The table lists mean nearest-neighbour distance, ionisation energy and band gap for 7 films with (11-20) faces, all calculated with PBEsol in Quantum ESPRESSO 7.5.

```json
[
  {"crystal": "K4ZnAs2(11-20)", "crystal structure": "R-3m", "film": "14.2 Å", "mean nearest-neighbour distance (Å)": 2.84, "ionisation energy (eV)": 2.895, "band gap (eV)": 0.410},
  {"crystal": "TiSiC2(11-20)", "crystal structure": "P3m1", "film": "6.5 Å", "mean nearest-neighbour distance (Å)": 1.87, "ionisation energy (eV)": 4.321, "band gap (eV)": 0.843},
  {"crystal": "Zn2TeSe(11-20)", "crystal structure": "R3m", "film": "8.3 Å", "mean nearest-neighbour distance (Å)": 2.45, "ionisation energy (eV)": 5.403, "band gap (eV)": 1.730},
  {"crystal": "ZnSiN2(11-20)", "crystal structure": "R3m", "film": "4.6 Å", "mean nearest-neighbour distance (Å)": 1.74, "ionisation energy (eV)": 5.617, "band gap (eV)": 1.069},
  {"crystal": "ZnCdO2(11-20)", "crystal structure": "P3m1", "film": "5.1 Å", "mean nearest-neighbour distance (Å)": 1.96, "ionisation energy (eV)": 5.847, "band gap (eV)": 1.132},
  {"crystal": "Na2TaNbO6(11-20)", "crystal structure": "R-3", "film": "8.2 Å", "mean nearest-neighbour distance (Å)": 1.99, "ionisation energy (eV)": 6.520, "band gap (eV)": 2.550},
  {"crystal": "Na3YCl6(11-20)", "crystal structure": "R-3", "film": "7.0 Å", "mean nearest-neighbour distance (Å)": 2.57, "ionisation energy (eV)": 7.113, "band gap (eV)": 4.694}
]
```

Of all entries, Na3YCl6(11-20) shows the largest band gap (4.694 eV) and K4ZnAs2(11-20) the smallest (0.410 eV). In crystals whose ionisation energy is higher, the band gap is mostly larger. Compare ZnSiN2(11-20) with Zn2TeSe(11-20): ZnSiN2(11-20) has the higher ionisation energy (5.617 eV against 5.403 eV) but the smaller band gap (1.069 eV against 1.730 eV). The 4 crystals that contain zinc have a mean band gap of 1.085 eV, the others one of 2.696 eV.